# Maximum shift of a host atom and outward shift of the neighbours for a set of point defects in crystals that contain bromine

The table lists maximum shift of a host atom and outward shift of the neighbours for 10 point defects in crystals that contain bromine, calculated with PET-OMat-S in UPET.

| crystal | crystal structure | defect | max. shift of a host atom (Å) | mean outward shift of neighbours (Å) |
|---|---|---|---|---|
| CaMgAsBr | Pmm2 | As vacancy, cell of 31 atoms | 0.32 | −0.264 |
| Ge2PBr | – | P-on-Br antisite, sheet, cell of 32 atoms | 0.62 | −0.241 |
| Na2BrN | P-6m2 | Na vacancy (next to 3 Br, 3 N and 3 Na), cell of 31 atoms | 0.23 | −0.018 |
| LiCrAsBr | P3m1 | Cr-on-Li antisite, cell of 36 atoms | 0.13 | −0.010 |
| NaBiBr2F2 | P4mm | Na vacancy, +2% biaxial strain in the (001) plane, cell of 23 atoms | 0.12 | 0.120 |
| Cs2InAgBr6 | Fm-3m | Ag-on-In antisite, cell of 40 atoms | 0.13 | 0.132 |
| SrCaBr4 | R-3m | Ca vacancy, cell of 23 atoms | 0.15 | 0.135 |
| PbHBrO | Pnma | Pb-on-Br antisite, cell of 32 atoms | 0.23 | 0.189 |
| Hg2PBr | R3m | Br-on-P antisite, cell of 28 atoms | 0.68 | 0.272 |
| Na2BrF | R-3m | Na vacancy, cell of 51 atoms | 0.29 | 0.279 |

Here the outward shift of the neighbours gives no clear indication of the maximum shift of a host atom. The maximum shift of a host atom ranges from 0.12 Å for the Na vacancy in NaBiBr2F2 to 0.68 Å for the Br-on-P antisite in Hg2PBr.